## Calculated lattice parameter a and bulk modulus of crystals with the rock-salt structure

For 13 crystals with the rock-salt structure, the lattice parameter a and bulk modulus were calculated with rSCAN, using GPAW, and the results are collected in the following table.

```
crystal  a (Å)  bulk modulus (GPa)
RbI       7.40                  11
BaTe      7.08                  30
TlI       7.04                  16
RbBr      6.92                  14
TlBr      6.67                  20
BaSe      6.66                  39
BaS       6.43                  44
TlCl      6.41                  23
PbSe      6.17                  52
BaO       5.56                  76
InP       5.49                  85
InN       4.65                 187
AlN       4.04                 280
```

- Within this set, the largest lattice parameter a belongs to RbI (7.40 Å), while the smallest lattice parameter a is found for AlN (4.04 Å).
- As a rule, though with some exceptions, the crystals with a larger lattice parameter a are those with a lower bulk modulus.
- BaTe departs from this trend. Its lattice parameter a is larger than that of RbBr (7.08 Å against 6.92 Å), yet its bulk modulus is higher (30 GPa against 14 GPa).